## Calculated density, maximum atomic spin moment and mean nearest-neighbour distance of crystals that contain tungsten

The table summarizes vdW-DF-C09 results from SIESTA 5.4.2 for the density, maximum atomic spin moment and mean nearest-neighbour distance of 6 crystals that contain tungsten. The mean atomic mass is included for reference. It follows from the formula and is not an outcome of the calculations.

| crystal | structure | density (g/cm³) | max. spin moment of an atom (μB) | mean atomic mass (u) | mean nearest-neighbour distance (Å) |
|---|---|---|---|---|---|
| VWTe2Se2 | P3m1 | 8.00 | 0.880 | 108.0 | 2.5977 |
| VWTe2SeS | P3m1 | 7.72 | 0.853 | 100.2 | 2.5519 |
| VWTe2Se2 | P-6m2 | 8.06 | 0.844 | 108.0 | 2.6234 |
| VWTe2S2 | P3m1 | 7.42 | 0.669 | 92.4 | 2.5052 |
| VWO4 | P-6m2 | 7.68 | 0.432 | 49.8 | 1.9932 |
| Ti2ReWS8 | P-6m2 | 5.63 | 0.315 | 60.2 | 2.4157 |

Among these crystals, VWTe2Se2 (P3m1) has the largest maximum atomic spin moment at 0.880 μB, while Ti2ReWS8 has the smallest at 0.315 μB. Looking down the table, the crystals with a higher mean atomic mass mostly show a larger maximum atomic spin moment as well. Still, there are departures from the trend, such as VWTe2Se2 (P-6m2) and VWTe2SeS. Here VWTe2Se2 (P-6m2) has the higher mean atomic mass, at 108.0 u against 100.2 u, while its maximum atomic spin moment is smaller, at 0.844 μB against 0.853 μB. The mean maximum atomic spin moment is 0.859 μB among the 3 crystals that contain selenium and 0.472 μB among the rest.